## Crystals of space group R-3 compared by shear modulus, transverse speed of sound, mean nearest-neighbour distance and elastic constant C33

Values for shear modulus, transverse speed of sound, mean nearest-neighbour distance and elastic constant C33 of 10 crystals of space group R-3 come from PET-MAD-S 1.6 calculations run in UPET.

```json
[
  {"crystal": "LiBiBr6", "shear modulus (GPa)": 3.6, "transverse speed of sound (km/s)": 0.86, "mean nearest-neighbour distance (Å)": 2.7179, "C33 (GPa)": 27.9},
  {"crystal": "LiBiCl6", "shear modulus (GPa)": 10.2, "transverse speed of sound (km/s)": 1.71, "mean nearest-neighbour distance (Å)": 2.5168, "C33 (GPa)": 37.5},
  {"crystal": "CaPdBr6", "shear modulus (GPa)": 12.3, "transverse speed of sound (km/s)": 1.65, "mean nearest-neighbour distance (Å)": 2.5489, "C33 (GPa)": 47.8},
  {"crystal": "LiBiF6", "shear modulus (GPa)": 21.2, "transverse speed of sound (km/s)": 2.02, "mean nearest-neighbour distance (Å)": 2.0118, "C33 (GPa)": 59.4},
  {"crystal": "PdSnH6", "shear modulus (GPa)": 16.7, "transverse speed of sound (km/s)": 2.00, "mean nearest-neighbour distance (Å)": 1.7165, "C33 (GPa)": 62.0},
  {"crystal": "TiZnCl6", "shear modulus (GPa)": 21.5, "transverse speed of sound (km/s)": 2.64, "mean nearest-neighbour distance (Å)": 2.3674, "C33 (GPa)": 84.0},
  {"crystal": "Li2MoGeS6", "shear modulus (GPa)": 29.9, "transverse speed of sound (km/s)": 2.91, "mean nearest-neighbour distance (Å)": 2.3938, "C33 (GPa)": 118.1},
  {"crystal": "Al6Ru", "shear modulus (GPa)": 81.7, "transverse speed of sound (km/s)": 4.37, "mean nearest-neighbour distance (Å)": 2.6536, "C33 (GPa)": 204.9},
  {"crystal": "HfCu2WO6", "shear modulus (GPa)": 72.2, "transverse speed of sound (km/s)": 2.87, "mean nearest-neighbour distance (Å)": 1.9587, "C33 (GPa)": 251.5},
  {"crystal": "Li2SbPO6", "shear modulus (GPa)": 130.8, "transverse speed of sound (km/s)": 5.12, "mean nearest-neighbour distance (Å)": 1.7796, "C33 (GPa)": 312.1}
]
```

- The highest elastic constant C33 belongs to Li2SbPO6 (312.1 GPa) and the lowest to LiBiBr6 (27.9 GPa).
- Crystals with a higher elastic constant C33 mostly have a higher shear modulus too.
- Compare PdSnH6 and LiBiF6: the elastic constant C33 of PdSnH6 is higher (62.0 GPa against 59.4 GPa), while its shear modulus is lower (16.7 GPa against 21.2 GPa).
- Mean elastic constant C33: 41.6 GPa for the 3 crystals that contain bismuth, 154.3 GPa for the others.